This table contains 6 point defects in crystals that contain tantalum. For each, the distance to the site's neighbours, change in volume per atom and density of states near the Fermi level were calculated with PBEsol in VASP.

```
crystal    crystal structure                      defect  mean distance to neighbours (Å)  change in volume (%)  DOS within 0.4 eV of the Fermi level (states/eV per atom)
TaWCN                   Pmm2                    12.5% Si                           2.3440                   3.0                                                       0.13
TaNb3CN3                Pmm2                     8.33% O                           2.2559                   0.1                                                       0.30
Ti2Ta2VC5               R-3m                      25% Pb                           2.6029                   5.2                                                       0.31
TiTa3NbC5                R3m                    11.1% Pb                           2.3415                   2.6                                                       0.32
TaPt3                   Pmmn                    8.33% Zn                           2.7740                  -0.4                                                       0.45
TaCo4Mo                F-43m  Nb-doped, cell of 24 atoms                           2.7608                   0.0                                                       1.63
```

In most cases, a larger change in volume per atom goes with a lower density of states near the Fermi level. Compared with TaWCN with 12.5% Si, Ti2Ta2VC5 with 25% Pb has a larger change in volume per atom (5.2 % against 3.0 %) but a density of states near the Fermi level that is higher (0.31 states/eV per atom against 0.13 states/eV per atom). This pair runs against the tendency.